Calculated change in volume per atom, distance to the site's neighbours and gap between filled and empty levels of point defects in crystals that contain oxygen

The table below gives the change in volume per atom, distance to the site's neighbours and gap between filled and empty levels of 18 point defects in crystals that contain oxygen. All values were obtained from r2SCAN calculations carried out in VASP.

| crystal | crystal structure | defect | change in volume (%) | mean distance to neighbours (Å) | gap between filled and empty levels (eV) |
|---|---|---|---|---|---|
| Li2GeO3 | Cmc2_1 | Si-doped, cell of 36 atoms | −1.262 | 1.65 | 4.54 |
| Pb3O4 | Pbam | P-doped, cell of 28 atoms | −4.819 | 1.76 | 0.00 |
| LiNbO3 | R3c | 12.5% Si | −0.527 | 1.81 | 0.09 |
| Li2ZrTeO6 | R3 | Se-doped, cell of 40 atoms | −1.871 | 1.82 | 2.74 |
| AlGa2InO6 | R3 | Si-doped, cell of 40 atoms | 0.116 | 1.85 | 0.00 |
| MgScGaO4 | R3m | Li-doped, cell of 28 atoms | −0.224 | 1.99 | 0.00 |
| LaYTa2O8 | C2 | Zr-doped, cell of 24 atoms | 0.865 | 2.02 | 0.00 |
| ZnIn4CdO8 | F-43m | Ga-doped, cell of 28 atoms | −2.380 | 2.04 | 1.70 |
| CdSb2O6 | P-31m | Sn-doped, cell of 27 atoms | 0.301 | 2.07 | 0.00 |
| Mg2SiSnO6 | R3 | Sb-doped, cell of 40 atoms | 4.771 | 2.10 | 0.13 |
| Mg2ZnO3 | P-3m1 | Ga-doped, cell of 24 atoms | 2.110 | 2.16 | 0.00 |
| Sc2AlGaO6 | R3 | Sn-doped, cell of 40 atoms | 2.247 | 2.19 | 0.60 |
| Al2O3 | R-3 | P-doped, cell of 40 atoms | 4.497 | 2.29 | 1.40 |
| ScAl2GaO6 | Imm2 | P-doped, cell of 40 atoms | 4.966 | 2.30 | 1.11 |
| ZnGeO3 | R3c | 25% Bi | 9.004 | 2.31 | 0.00 |
| Y3ScO6 | R3 | Ca-doped, cell of 30 atoms | 0.336 | 2.37 | 0.03 |
| Y2O3 | P-3m1 | 11.1% N | 1.073 | 2.59 | 0.74 |
| Ba2H3NO6 | P-62m | Sr-doped, cell of 24 atoms | −3.765 | 2.82 | 2.96 |

The data show no consistent trend linking the gap between filled and empty levels to the change in volume per atom.